The table below lists the longitudinal speed of sound and Young's modulus of 15 crystals of three elements. I calculated all values with MACE-MPA-0 in MACE.

| crystal | structure | longitudinal speed of sound (km/s) | Young's modulus (GPa) |
|---|---|---|---|
| TaVN2 | Imm2 | 6.7 | 326.11 |
| Ti5Al6Rh | P4/mmm | 7.1 | 180.72 |
| Rb4GeO4 | P-1 | 3.3 | 24.55 |
| TlCu7O4 | C2/m | 3.5 | 22.79 |
| GaAl3As4 | P3m1 | 5.6 | 88.49 |
| Al3Ru4Mo | I4/mmm | 7.0 | 329.20 |
| HfGeO4 | P4/nbm | 6.3 | 212.64 |
| CeZnCu | Imm2 | 3.6 | 63.74 |
| ZrNiO3 | R-3 | 6.6 | 179.40 |
| Zr4HfN5 | C2/m | 7.1 | 330.31 |
| B3SbP2 | Imm2 | 7.2 | 163.49 |
| NiSiN2 | P3m1 | 6.8 | 142.15 |
| ScGa5N6 | Cm | 6.9 | 211.52 |
| DyTaO4 | P2/c | 5.0 | 164.92 |
| WPO5 | P4/nmm | 5.6 | 135.37 |

- The longitudinal speed of sound ranges from 3.3 km/s for Rb4GeO4 up to 7.2 km/s for B3SbP2.
- In most cases, the crystal with the higher Young's modulus also has the higher longitudinal speed of sound.
- One counterexample is TaVN2 compared with B3SbP2. Its Young's modulus is higher (326.11 GPa versus 163.49 GPa), while its longitudinal speed of sound is lower (6.7 km/s versus 7.2 km/s).
- Averaged over the 6 crystals that contain oxygen, the longitudinal speed of sound is 5.0 km/s. The remaining crystals average 6.4 km/s.